## Crystals that contain magnesium and their elastic constant C44 and bulk modulus

We have now calculated the elastic constant C44 and bulk modulus for 11 crystals that contain magnesium, using PET-OMat-S in UPET, and the results are collected in the table. Not every crystal in this list is known to be makeable, and calculations like these cannot tell us. Some exist only on paper.

| crystal | structure | C44 (GPa) | bulk modulus (GPa) |
|---|---|---|---|
| Mg2Re2O7 | Fd-3m | 69.7 | 151 |
| Mg4TiSiO8 | P3m1 | 56.4 | 105 |
| Mg5Zn3SeS7 | P3m1 | 18.8 | 58 |
| MgZn4Se4S | R3m | 21.1 | 55 |
| MgTe | R3m | 9.4 | 32 |
| Mg4SiSn3As8 | P3m1 | 14.4 | 43 |
| MgMnC2O6 | R-3 | 43.6 | 98 |
| Mg3HgTe3S | P3m1 | 12.0 | 37 |
| Mg4Cu4Se3S5 | R3m | 2.8 | 59 |
| MgAu3 | Cu3Au type | 25.2 | 111 |
| KMgAs | P6_3mc | 6.8 | 24 |

Of the crystals in the table, Mg2Re2O7 has the highest bulk modulus, at 151 GPa, and KMgAs the lowest, at 24 GPa. Where the elastic constant C44 is higher, the bulk modulus is usually higher too.

Mg4SiSn3As8 and Mg4Cu4Se3S5 go against this. The elastic constant C44 of Mg4SiSn3As8 is higher (14.4 GPa versus 2.8 GPa), but its bulk modulus, 43 GPa, is lower than the 59 GPa of Mg4Cu4Se3S5. The 3 crystals that contain oxygen have a mean bulk modulus of 118 GPa, compared with 52 GPa for the rest.